# Computed band gap and bulk modulus for crystals that contain chlorine

For 9 crystals that contain chlorine we calculated the band gap and bulk modulus with RPBE, using SIESTA. The results are collected in the table below.

\begin{tabular}{lrrr}
\hline
crystal & structure & band gap (eV) & bulk modulus (GPa) \\
\hline
CsHgCl3 & cubic perovskite & 0.000 & 34.9 \\
TiNbCl6 & Fm-3m & 0.000 & 49.3 \\
PdPtCl8 & Imm2 & 0.000 & 21.9 \\
HfNbCl6 & Fm-3m & 0.000 & 51.7 \\
CsCdCl3 & cubic perovskite & 1.771 & 28.2 \\
CsRbPtCl6 & F-43m & 1.910 & 12.4 \\
Cs2LaAgCl6 & Fm-3m & 3.563 & 20.9 \\
Cs2LiLaCl6 & Fm-3m & 4.385 & 18.7 \\
Cs2NaLaCl6 & Fm-3m & 4.547 & 18.1 \\
\hline
\end{tabular}

Splitting the table by whether the crystals contain lanthanum gives a mean band gap of 4.165 eV for those 3 crystals and 0.613 eV for the rest. The table shows an inverse tendency between band gap and bulk modulus. A larger band gap mostly comes with a lower bulk modulus. When Cs2LiLaCl6 and CsRbPtCl6 are compared, the tendency is reversed: Cs2LiLaCl6 has the larger band gap, 4.385 eV against 1.910 eV, yet its bulk modulus is higher, 18.7 GPa against 12.4 GPa. Band gaps calculated with RPBE are usually smaller than measured ones. The calculations cover structures regardless of whether they can be made. Some of these crystals exist only on paper.